Crystals that contain aluminium: effective electron mass and band gap

The table below lists the effective electron mass and band gap of 20 crystals that contain aluminium, calculated with PBE in VASP. The underlying structures are those obtained from an earlier relaxation with PBEsol. The column for mean atomic mass requires no calculation, since it is determined by the chemical formula.

```json
[
  {"crystal": "AlB4N5", "structure": "R3m", "electron mass (mₑ)": 0.51, "mean atomic mass (u)": 14.0, "band gap (eV)": 2.692},
  {"crystal": "AlGaInN3", "structure": "Cc", "electron mass (mₑ)": 0.19, "mean atomic mass (u)": 42.3, "band gap (eV)": 1.725},
  {"crystal": "LaY3Al4O12", "structure": "Im-3m", "electron mass (mₑ)": 0.48, "mean atomic mass (u)": 35.3, "band gap (eV)": 3.033},
  {"crystal": "AlInO3", "structure": "R3c", "electron mass (mₑ)": 0.29, "mean atomic mass (u)": 38.0, "band gap (eV)": 2.520},
  {"crystal": "AlInO3", "structure": "R3", "electron mass (mₑ)": 0.30, "mean atomic mass (u)": 38.0, "band gap (eV)": 2.679},
  {"crystal": "Al4As3PO16", "structure": "I-4", "electron mass (mₑ)": 0.64, "mean atomic mass (u)": 25.8, "band gap (eV)": 4.463},
  {"crystal": "AlCuW2O8", "structure": "C2/c", "electron mass (mₑ)": 1.50, "mean atomic mass (u)": 48.9, "band gap (eV)": 0.838},
  {"crystal": "Al2Ga3InN6", "structure": "P31m", "electron mass (mₑ)": 0.21, "mean atomic mass (u)": 38.5, "band gap (eV)": 2.135},
  {"crystal": "ScAl4GaN6", "structure": "Cm", "electron mass (mₑ)": 0.31, "mean atomic mass (u)": 25.6, "band gap (eV)": 3.612},
  {"crystal": "LaYAl2O6", "structure": "Imm2", "electron mass (mₑ)": 0.83, "mean atomic mass (u)": 37.8, "band gap (eV)": 4.226},
  {"crystal": "ScAlN2", "structure": "R3m", "electron mass (mₑ)": 1.85, "mean atomic mass (u)": 25.0, "band gap (eV)": 3.033},
  {"crystal": "Al3InO6", "structure": "R3", "electron mass (mₑ)": 0.36, "mean atomic mass (u)": 29.2, "band gap (eV)": 3.777},
  {"crystal": "Al2InN3", "structure": "Cmc2_1", "electron mass (mₑ)": 0.25, "mean atomic mass (u)": 35.1, "band gap (eV)": 2.308},
  {"crystal": "YAl3O6", "structure": "R3", "electron mass (mₑ)": 0.43, "mean atomic mass (u)": 26.6, "band gap (eV)": 5.082},
  {"crystal": "Al4GaIn2BN8", "structure": "Cm", "electron mass (mₑ)": 0.25, "mean atomic mass (u)": 33.1, "band gap (eV)": 1.960},
  {"crystal": "AlInCu2O4", "structure": "R-3m", "electron mass (mₑ)": 0.53, "mean atomic mass (u)": 41.6, "band gap (eV)": 0.778},
  {"crystal": "YSc2Al2N5", "structure": "R-3m", "electron mass (mₑ)": 0.31, "mean atomic mass (u)": 30.3, "band gap (eV)": 0.416},
  {"crystal": "MgAl4CdO8", "structure": "F-43m", "electron mass (mₑ)": 0.34, "mean atomic mass (u)": 26.6, "band gap (eV)": 3.656},
  {"crystal": "AlInCu2O4", "structure": "C2/m", "electron mass (mₑ)": 0.53, "mean atomic mass (u)": 41.6, "band gap (eV)": 1.005},
  {"crystal": "MgZnAl4O8", "structure": "F-43m", "electron mass (mₑ)": 0.36, "mean atomic mass (u)": 23.3, "band gap (eV)": 4.466}
]
```

Knowledge of the band gap of a crystal in this table gives little indication of its effective electron mass. The effective electron mass ranges from 0.19 mₑ for AlGaInN3 to 1.85 mₑ for ScAlN2.